Crystals of space group P-6m2 that contain sulfur: calculated formation energy, volume per atom and density

The formation energy, volume per atom and density in this table belong to 9 crystals of space group P-6m2 that contain sulfur and result from calculations with LDA in SIESTA. The column with the mean atomic mass follows from the formula and does not depend on the calculations.

```
crystal    formation energy (eV/atom)  volume per atom (Å³)  mean atomic mass (u)  density (g/cm³)
NbMo3S8                       −1.2224                  17.1                  53.1              5.2
GaInSeS                       −0.6270                  24.2                  73.9              5.1
CdZnS2                        −0.6092                  20.9                  60.5              4.8
GaTlSeS                       −0.4065                  24.9                  96.3              6.4
Ti2NbMoS8                     −1.3437                  17.6                  45.1              4.3
MoSeS                         −0.9276                  18.3                  69.0              6.3
ZnPbS2                        −0.3560                  25.2                  84.2              5.6
NbSnS4                        −0.7843                  19.4                  56.6              4.9
W2Se3S                        −0.6634                  18.8                 106.1              9.4
```

In general, a larger volume per atom goes with a higher formation energy in this table. Compare GaInSeS and CdZnS2: the volume per atom is 24.2 Å³ for GaInSeS and 20.9 Å³ for CdZnS2, while the formation energy is −0.6270 eV/atom and −0.6092 eV/atom. So GaInSeS has the larger volume per atom but a lower formation energy. The mean volume per atom is 17.7 Å³ for the 3 crystals that contain molybdenum and 22.2 Å³ for the rest.